Table: maximum gap near the Fermi level, defect formation energy and maximum shift of a host atom of lithium interstitials

The 12 lithium interstitials in the following table were each treated with PBEsol in Quantum ESPRESSO, and the table shows the calculated maximum gap near the Fermi level, defect formation energy and maximum shift of a host atom.

```
crystal	crystal structure	defect	max. gap near the Fermi level (eV)	defect formation energy (eV)	max. shift of a host atom (Å)
SrMg2N2	P4mm	Li interstitial, cell of 31 atoms	1.0	0.769	0.44
NaLiNb2O6	R3	Li interstitial, cell of 41 atoms	2.6	-0.768	0.42
SiGeSn2O8	C2	Li interstitial, cell of 25 atoms	2.0	-2.163	0.39
ScGaO3	R3c	Li interstitial, cell of 41 atoms	3.8	1.217	0.36
SiGeO4	P2_1	Li interstitial, cell of 25 atoms	3.7	-0.524	0.32
LiO	P-62m	Li interstitial, cell of 37 atoms	0.7	0.263	0.27
Si3Ge3N8	P-6	Li interstitial, cell of 29 atoms	3.0	1.235	0.22
SiO2	P3_221	Li interstitial, cell of 28 atoms	5.5	1.340	0.17
Al2B4PN5	C222	Li interstitial, cell of 25 atoms	1.6	3.151	0.12
GaAlSb2	Pm	Li interstitial, cell of 25 atoms	0.4	-0.133	0.11
GaAlN2	P-4m2	Li interstitial, cell of 33 atoms	2.8	2.120	0.11
SiC	wurtzite	Li interstitial, cell of 37 atoms	2.1	2.871	0.10
```

The highest defect formation energy here is that of the Li interstitial in Al2B4PN5, 3.151 eV, and the lowest is found for the Li interstitial in SiGeSn2O8, -2.163 eV. The maximum shift of a host atom and the defect formation energy broadly move in opposite directions. A crystal with a larger maximum shift of a host atom will usually have a lower defect formation energy, though not always. The trend does not hold everywhere. Compare the Li interstitial in Si3Ge3N8 and the Li interstitial in GaAlSb2, with a maximum shift of a host atom of 0.22 Å and 0.11 Å respectively. Although the Li interstitial in Si3Ge3N8 has the larger maximum shift of a host atom, its defect formation energy of 1.235 eV is higher than the -0.133 eV found for the Li interstitial in GaAlSb2.

Only neutral defects are included, and the energies assume that atoms are exchanged with the pure elements.